Calculated outward shift of the neighbours, maximum shift of a host atom and defect formation energy of indium vacancies in crystals that contain sulfur

Here we look at 9 indium vacancies in crystals that contain sulfur. Their outward shift of the neighbours, maximum shift of a host atom and defect formation energy were calculated with PBE+D3(BJ), using VASP, and are collected in the table.

```
crystal	crystal structure	defect	mean outward shift of neighbours (Å)	max. shift of a host atom (Å)	defect formation energy (eV)
In4Te2SeS	P3m1	In vacancy (site 1 of 4), cell of 31 atoms	0.25	1.24	2.49
GaInS2	R3m	In vacancy, cell of 27 atoms	0.21	1.50	2.62
GaIn3Se2S2	R3m	In vacancy (next to 1 Ga and 3 S), cell of 31 atoms	0.09	1.18	3.25
InS	P-6m2	In vacancy (site 1 of 2), +3% biaxial strain in the (0001) plane, cell of 31 atoms	0.03	0.83	3.08
Ga2In2SeS3	P3m1	In vacancy (next to 1 Ga and 3 S), cell of 31 atoms	-0.38	1.69	2.55
In2SeS	Cm	In vacancy (site 1 of 6), cell of 35 atoms	-0.41	1.51	2.50
In4TeSe2S	R3m	In vacancy (site 3 of 4), cell of 31 atoms	-0.73	1.32	2.52
In4TeSeS2	P3m1	In vacancy (site 1 of 4), cell of 31 atoms	-0.73	2.61	1.28
GaIn3Se3S	P3m1	In vacancy (next to 1 In and 3 Se), cell of 31 atoms	-0.78	1.24	2.73
```

Looking down the maximum shift of a host atom column, the largest value belongs to the In vacancy in In4TeSeS2 (2.61 Å) and the smallest to the In vacancy in InS (0.83 Å). Crystals with a larger maximum shift of a host atom mostly have a lower defect formation energy. Not every pair follows this. Although the In vacancy in Ga2In2SeS3 has a larger maximum shift of a host atom than the In vacancy in In4Te2SeS (1.69 Å against 1.24 Å), its defect formation energy is higher (2.55 eV against 2.49 eV).

These are neutral defects. Their energies are for exchange of atoms with the pure elements.